Calculated data: maximum zone-centre phonon frequency without LO shift and volume per atom of 7 crystals of space group P4/mmm. Method: AM05. Program: SIESTA.

| crystal | max. phonon at Γ, no LO shift (cm⁻¹) | volume per atom (Å³) |
|---|---|---|
| AgMo | 219.6 | 15.75 |
| SrCaSn2O6 | 813.7 | 13.52 |
| ZnCdCu2O4 | 581.7 | 10.40 |
| Mg2ZnCdO4 | 549.2 | 10.74 |
| CsPbIF2 | 110.5 | 32.53 |
| NaSc2AgTe4 | 244.6 | 26.04 |
| AlGaCo2 | 376.0 | 11.41 |

CsPbIF2 has the largest volume per atom in the table, 32.53 Å³. ZnCdCu2O4 has the smallest volume per atom, 10.40 Å³. A higher maximum zone-centre phonon frequency without LO shift mostly goes with a smaller volume per atom in this table. An example that breaks the trend is SrCaSn2O6, whose maximum zone-centre phonon frequency without LO shift of 813.7 cm⁻¹ is higher than the 549.2 cm⁻¹ of Mg2ZnCdO4, but whose volume per atom of 13.52 Å³ is larger than the 10.74 Å³ of Mg2ZnCdO4. Crystals that contain oxygen number 3. On average their volume per atom is 11.55 Å³. For the remaining crystals it is 21.43 Å³.